## Crystals of space group P4/nmm compared by elastic constant C33, elastic constant C13, heat capacity at 300 K and bulk modulus

Below are the elastic constant C33, elastic constant C13, heat capacity at 300 K and bulk modulus of 11 crystals of space group P4/nmm. Each value comes from a PBEsol calculation carried out in VASP 6.6.1.

| crystal | C33 (GPa) | C13 (GPa) | isobaric heat capacity at 300 K (J/(K·mol of atoms)) | bulk modulus (GPa) |
|---|---|---|---|---|
| CuW | 373.17 | 152.1 | 24.6 | 227 |
| Cu2Sb | 191.69 | 86.5 | 25.1 | 110 |
| LaAgPb2 | 79.59 | 42.8 | 25.9 | 59 |
| BaZnAsF | 74.10 | 38.9 | 24.2 | 56 |
| SrAgTeF | 59.97 | 42.5 | 24.7 | 54 |
| SrZnSbF | 61.15 | 35.0 | 24.3 | 51 |
| NaZnP | 80.19 | 24.8 | 23.9 | 49 |
| LiBeSb | 61.21 | 19.2 | 22.5 | 43 |
| NaAlSi | 67.01 | 20.0 | 23.3 | 42 |
| NaMgAs | 66.22 | 20.1 | 24.1 | 35 |
| KMgSb | 37.00 | 14.1 | 24.5 | 24 |

The highest bulk modulus belongs to CuW (227 GPa) and the lowest to KMgSb (24 GPa). On the whole, the bulk modulus is higher where the elastic constant C13 is higher, although the rule is not strict. Not every pair fits, however. Compared with LiBeSb, NaMgAs has the higher elastic constant C13, 20.1 GPa against 19.2 GPa, and still its bulk modulus of 35 GPa is lower than the 43 GPa of LiBeSb.

These results say nothing about whether every crystal listed can be synthesised, and some are known only as computed structures.